**A comparison of density, band gap and volume per atom in crystals of three elements**

In the following table, 12 crystals of three elements are compared by their density, band gap and volume per atom. These values come from calculations with r2SCAN+D3(BJ) in VASP. The mean atomic mass is included for comparison. It is found from the formula rather than from the calculations.

```
crystal,density (g/cm³),band gap (eV),volume per atom (Å³),mean atomic mass (u)
InB6N7 (Fmm2),3.37,3.40,9.8,19.84
Si3GeO8 (P3),2.48,5.39,15.9,23.74
Ni2PtSe6 (R-3),7.74,0.00,18.8,87.37
SbSCl (Pnma),4.16,1.86,25.2,63.09
GeAsSe (Pnna),4.89,1.89,25.6,75.51
Zn4Te3Se (Pmm2),5.66,1.60,26.5,90.41
Hg4Se3S (Cm),8.29,1.26,26.8,133.92
SrPbCl4 (P4/nmm),4.46,3.77,27.1,72.77
Al2GeTe4 (R-3m),5.47,0.00,27.6,91.00
In6Se5S (Cm),5.32,0.90,29.0,92.99
Bi2Sb2Se3 (R-3m),7.18,0.00,29.7,128.34
HgSnSe2 (R3m),6.57,0.38,30.1,119.31
```

Of the crystals in the table, Hg4Se3S has the highest density, at 8.29 g/cm³, and Si3GeO8 has the lowest density, at 2.48 g/cm³. As a rough trend, the density is higher for crystals whose mean atomic mass is higher. In6Se5S and Ni2PtSe6 go against this tendency. In6Se5S has the higher mean atomic mass of the two (92.99 u against 87.37 u), but its density (5.32 g/cm³) is lower than that of Ni2PtSe6 (7.74 g/cm³). It may seem surprising that In6Se5S is less dense than Ni2PtSe6 while having the heavier atoms. The explanation is the volume per atom, which is 29.0 Å³ for In6Se5S and 18.8 Å³ for Ni2PtSe6. Density is the mean atomic mass divided by this volume, and the larger volume outweighs the higher mass. For the crystals that contain selenium, 7 in total, the mean density is 6.52 g/cm³. For the rest it is 3.99 g/cm³.